Listed below are the lattice parameter a and net spin moment per atom of 18 crystals of space group Im-3, each of them calculated at the PBE+U level with VASP 6.6.1. Calculations of this kind cannot show whether all of these crystals can actually be made, and some of them exist only on paper.

| crystal | a (Å) | net moment per atom (μB) |
|---|---|---|
| LiMn4Co3O12 | 7.338 | 1.00 |
| SrCr3Bi4O12 | 8.318 | 0.18 |
| YMn4Ni3O12 | 7.370 | 0.35 |
| Co7BiO12 | 7.204 | 0.10 |
| SrCr4Cu3O12 | 7.422 | 0.25 |
| EuOs4P12 | 8.134 | 0.40 |
| YMn4Cu3O12 | 7.417 | 0.80 |
| LaMg3Mn4O12 | 7.456 | 0.65 |
| Mn4AgAu3O12 | 7.645 | 0.71 |
| YV4Au3O12 | 7.664 | 0.20 |
| BaMn3Cr4O12 | 7.552 | 1.15 |
| GdPt4Ge12 | 8.724 | 0.42 |
| CaTi4Cr3O12 | 7.554 | 0.60 |
| Gd12Fe6Sn | 9.892 | 4.23 |
| BaCo3Ir4O12 | 7.644 | 0.26 |
| EuRu4P12 | 8.099 | 0.41 |
| NaMn4Co3O12 | 7.359 | 1.00 |
| CaTi4Co3O12 | 7.498 | 0.45 |

The largest net spin moment per atom in the table is found for Gd12Fe6Sn, namely 4.23 μB, and the smallest for Co7BiO12, namely 0.10 μB. No clear relation between the lattice parameter a and the net spin moment per atom emerges from these results. Taken as a group, the 14 crystals that contain oxygen show a mean net spin moment per atom of 0.55 μB, compared with 1.37 μB for the others.